### Table of band gaps for crystals of space group Cm

Calculated with PBEsol in ABINIT 10.8.3: band gaps for 12 crystals of space group Cm. The input structures are PBE relaxed structures. The mean atomic mass column comes from the formula, not from the calculations.

| crystal | mean atomic mass (u) | band gap (eV) |
|---|---|---|
| AlGaInP3 | 50.74 | 1.382 |
| Ga4Sb3As | 89.89 | 0.000 |
| Hg2Pb2Te3Se | 159.67 | 0.541 |
| NaZrTiBiO6 | 46.71 | 3.133 |
| In4Sb3As | 112.44 | 0.000 |
| Ta7WSi2C6 | 98.67 | 0.000 |
| Ga2In2Sb3As | 101.16 | 0.000 |
| HfIn2GeO7 | 53.89 | 2.307 |
| Sc2SiGeO7 | 27.51 | 4.341 |
| AlGaO3 | 28.94 | 2.898 |
| Y2SiGeO7 | 35.50 | 4.312 |
| Ga3AlN4 | 36.52 | 2.154 |

On the whole, band gap runs against mean atomic mass: the higher the mean atomic mass, the smaller the band gap, with exceptions. Compare Hg2Pb2Te3Se and Ga4Sb3As. Hg2Pb2Te3Se has a higher mean atomic mass (159.67 u vs 89.89 u), but its band gap is larger: 0.541 eV vs 0.000 eV.